# Results for crystals of space group I-42m that contain sulfur: electronic permittivity, effective electron mass, birefringence and lattice parameter a

Listed here are electronic permittivity, effective electron mass, birefringence and lattice parameter a for 8 crystals of space group I-42m that contain sulfur. They were obtained from calculations with the unnamed code at the r2SCAN+D4 level.

| crystal | electronic relative permittivity | electron mass (mₑ) | birefringence, extraordinary less ordinary index | a (Å) |
|---|---|---|---|---|
| LiMg2InS4 | 4.2 | 0.3 | 0.03 | 5.668 |
| KMg2InS4 | 4.2 | 0.3 | -0.04 | 6.557 |
| Mg2GaAgS4 | 4.8 | 0.2 | -0.06 | 5.719 |
| Mg2InAgS4 | 4.8 | 0.2 | -0.03 | 5.778 |
| Zn2AlAgS4 | 5.4 | 0.2 | -0.03 | 5.517 |
| Zn2GaAgS4 | 5.9 | 0.2 | -0.02 | 5.531 |
| Be2GaCuS4 | 6.0 | 0.5 | 0.02 | 5.056 |
| Be2InCuS4 | 6.1 | 0.3 | 0.06 | 5.123 |

KMg2InS4 has the largest lattice parameter a in this set (6.557 Å). The smallest value is that of Be2GaCuS4 (5.056 Å). There is a tendency for the lattice parameter a to be smaller in crystals whose electronic permittivity is higher, with some exceptions. Mg2InAgS4 and LiMg2InS4 do not follow this tendency. Mg2InAgS4 has the higher electronic permittivity (4.8 against 4.2), but its lattice parameter a (5.778 Å) is larger than that of LiMg2InS4 (5.668 Å). A mean lattice parameter a of 5.931 Å is found for the 4 crystals that contain magnesium, and one of 5.307 Å for the rest.